Crystals of space group P4/mmm that contain arsenic and their volumes per atom

This table covers volumes per atom for 15 crystals of space group P4/mmm that contain arsenic. The numbers come from calculations. They were run in VASP with PBE. The atomic mass values are not results of the calculations. They follow from the composition in the formula.

| crystal | volume per atom (Å³) | mean atomic mass (u) |
|---|---|---|
| BiAsS | 27.18 | 105.3 |
| Ge2As3 | 21.04 | 74.0 |
| AlAs4 | 24.26 | 65.3 |
| Ga3As4Se | 20.85 | 73.5 |
| BAs3 | 16.42 | 58.9 |
| BiAsSe | 32.01 | 121.0 |
| As | 20.66 | 74.9 |
| Ga2As2Te | 22.39 | 83.4 |
| Ga3InAsP | 24.50 | 71.6 |
| B3As | 9.72 | 26.8 |
| As2Se | 25.66 | 76.3 |
| TaAs | 20.51 | 127.9 |
| Si3As | 15.93 | 39.8 |
| Ga7As | 19.30 | 70.4 |
| Zn3As | 16.78 | 67.8 |

BiAsSe has the largest volume per atom in the table, at 32.01 Å³. B3As has the smallest, at 9.72 Å³. The volume per atom and the mean atomic mass tend to rise together. A larger volume per atom usually comes with a higher mean atomic mass. Some crystals may not follow. An exception is Ga3InAsP compared with TaAs. Its volume per atom is larger: 24.50 Å³ versus 20.51 Å³. Its mean atomic mass is lower: 71.6 u versus 127.9 u.